**Screening of crystals of space group P-42m by net spin moments per atom**

Using VASP with PBEsol, we computed the net spin moments per atom for a set of 6 crystals of space group P-42m, listed in the table that follows. Unlike the other columns, the mean atomic mass is taken straight from the formula.

| crystal | net moment per atom (μB) | mean atomic mass (u) |
|---|---|---|
| Mn3NiF8 | 0.250 | 31 |
| Mn3CuF8 | 0.344 | 32 |
| Mn3PtF8 | 0.250 | 43 |
| Ga2FeS4 | 0.571 | 46 |
| Ga2FeSe4 | 0.571 | 73 |
| Ga2FeTe4 | 0.551 | 101 |

There is a general tendency for a larger net spin moment per atom to come with a higher mean atomic mass, with some exceptions. Not every crystal fits, though. Ga2FeTe4 has a mean atomic mass of 101 u against 46 u for Ga2FeS4, but its net spin moment per atom, at 0.551 μB, is smaller than the 0.571 μB of Ga2FeS4. Of all the crystals, 3 contain iron. Their mean net spin moment per atom is 0.564 μB, against 0.281 μB for the remaining ones.